### Crystals of two elements and their volume per atom and density

For 19 crystals of two elements, this entry gives volume per atom and density as obtained from PBE calculations in VASP. Being fixed by the formula, the mean atomic mass is listed for reference and was not calculated.

```
crystal    structure  volume per atom (Å³)  density (g/cm³)  mean atomic mass (u)
Ta5Cu          P-6m2                 17.70             15.1                161.38
Hf2Nb    cubic Laves                 21.31             11.7                149.96
PbSe2         P4/mmm                 32.38              6.2                121.71
Al2W3         I4/mmm                 15.71             12.8                121.10
CsAg2         P4/nmm                 33.15              5.8                116.22
TaV        CsCl type                 15.96             12.1                115.95
Zr3Sb4         P-43m                 35.67              5.1                108.67
Cs2Br3          R-3c                 58.90              2.9                101.11
ZnIn       rock salt                 23.17              6.5                 90.10
ErBe          P6/mmm                 22.59              6.5                 88.14
CdSe4           I4/m                 30.12              4.7                 85.66
Li2Bi    cubic Laves                 21.63              5.7                 74.29
Y2S         I4_1/amd                 26.68              4.4                 69.96
SiSe3         P6_3/m                 31.60              3.5                 66.25
AlAs4          P-43m                 22.66              4.8                 65.33
Li2Cd          Fd-3m                 21.31              3.3                 42.10
PtB10         P6/mmm                 10.59              4.3                 27.56
PC2             R-3m                 10.35              2.9                 18.33
LiF2          Pmn2_1                 10.70              2.3                 14.98
```

A higher density goes, on the whole, with a higher mean atomic mass. Against the trend, AlAs4 combines a higher density than Cs2Br3 (4.8 g/cm³ versus 2.9 g/cm³) with a lower mean atomic mass (65.33 u versus 101.11 u). Density is mean atomic mass over volume per atom. The atoms of Cs2Br3 are heavier than those of AlAs4, but each takes up 58.90 Å³ rather than 22.66 Å³, so Cs2Br3 ends up less dense.